**Density and formation energy across crystals of space group R-3m that contain nitrogen**

Calculated density and formation energy for 8 crystals of space group R-3m that contain nitrogen. Method: SevenNet-0. Code: SevenNet.

```
crystal   density (g/cm³)  formation energy (eV/atom)
TaMoCN              11.46                     -0.5003
Hf3Nb2N5            11.46                     -1.4714
TaNbCN              11.09                     -0.8149
Zr3Nb2N5             7.45                     -1.4069
GaSbN2               7.31                      0.5853
InAlN2               6.55                     -0.3759
Ti3Nb2N5             6.52                     -1.4531
CaZrN2               4.88                     -1.5076
```

In this table, density does not track formation energy in any visible way. The formation energy of GaSbN2 is the highest here, 0.5853 eV/atom. That of CaZrN2 is the lowest, -1.5076 eV/atom. One element changes down a group: Ti3Nb2N5 -1.4531 eV/atom, Zr3Nb2N5 -1.4069 eV/atom, Hf3Nb2N5 -1.4714 eV/atom. Formation energy does not rise or fall steadily. Mean formation energy for the 4 crystals that contain niobium: -1.2866 eV/atom. For the rest: -0.4496 eV/atom.